**Exercise: minimum direct gaps across crystals of space group R3m**

The table below lists the calculated minimum direct gaps of 10 crystals of space group R3m, obtained with BLYP in SIESTA 5.4.2. These values were computed on structures relaxed beforehand with PBEsol. Mean atomic masses need no calculation of this kind, since they follow from the formula.

| crystal | mean atomic mass (u) | minimum direct gap (eV) |
|---|---|---|
| SiC | 20 | 3.5 |
| AlB4P4N | 21 | 2.3 |
| Ga2O3 | 37 | 2.0 |
| YSc3In3N7 | 48 | 1.4 |
| AlB4As4N | 38 | 1.4 |
| YSc3Al3N7 | 29 | 1.3 |
| Ti2NiPtGe2 | 82 | 1.2 |
| YSc3Ga3N7 | 38 | 1.2 |
| SiGe | 50 | 0.9 |
| SiSn | 73 | 0.5 |

Next, set mean atomic mass against minimum direct gap. On the whole, the crystals with a higher mean atomic mass are those with a smaller minimum direct gap. YSc3In3N7 runs against this trend. Its mean atomic mass is higher than that of YSc3Al3N7 (48 u against 29 u), yet its minimum direct gap is larger (1.4 eV against 1.3 eV). The minimum direct gap ranges from 0.5 eV for SiSn up to 3.5 eV for SiC.